For 12 crystals that contain selenium I ran r2SCAN calculations in VASP. The table shows the resulting minimum direct gap and minimum optical phonon frequency. The mean atomic mass in the table is taken from the formula and is not a calculation result.

```
crystal             minimum direct gap (eV)  min. optical phonon at Γ (cm⁻¹)  mean atomic mass (u)
Pb2TeSe (P4/mmm)                       0.43                            −49.2                 155.2
Pb4Se3S (Pm-3m)                        0.50                            −46.8                 137.2
CsAuSe (Cmcm)                          2.29                             12.7                 136.3
Cd3HgSe4 (P3m1)                        0.46                             21.1                 106.7
BeCd3TeSe3 (P3m1)                      1.30                             27.8                  88.8
BaAg2Se2 (I4/mmm)                      1.28                             47.5                 102.2
Mg2TeSe (R3m)                          2.37                             47.9                  63.8
Mg3Be2Se4S (I-4m2)                     3.40                             49.3                  43.9
Mg2TeSe (I-42d)                        3.01                             67.7                  63.8
Ga4SeS3 (Pm)                           2.24                             69.4                  56.8
MgAl2Se4 (I-42m)                       2.78                             94.4                  56.3
Mg5Se4S (Immm)                         2.47                             97.0                  46.9
```

Mg5Se4S has the highest minimum optical phonon frequency in the table at 97.0 cm⁻¹, and Pb2TeSe has the lowest minimum optical phonon frequency at −49.2 cm⁻¹. I see a tendency for a higher mean atomic mass to come with a lower minimum optical phonon frequency, with a few entries that don't follow it. One case that doesn't fit is Ga4SeS3 compared with Mg3Be2Se4S. The mean atomic mass of Ga4SeS3 is 56.8 u and that of Mg3Be2Se4S is 43.9 u, but the minimum optical phonon frequency of Ga4SeS3 (69.4 cm⁻¹) is higher than the 49.3 cm⁻¹ of Mg3Be2Se4S. The mean minimum optical phonon frequency is 71.3 cm⁻¹ among the 5 crystals that contain magnesium, against 11.8 cm⁻¹ among those that don't. A negative frequency in this table stands for an imaginary one. Where I see one, I read it as a sign that the structure is not stable as it is.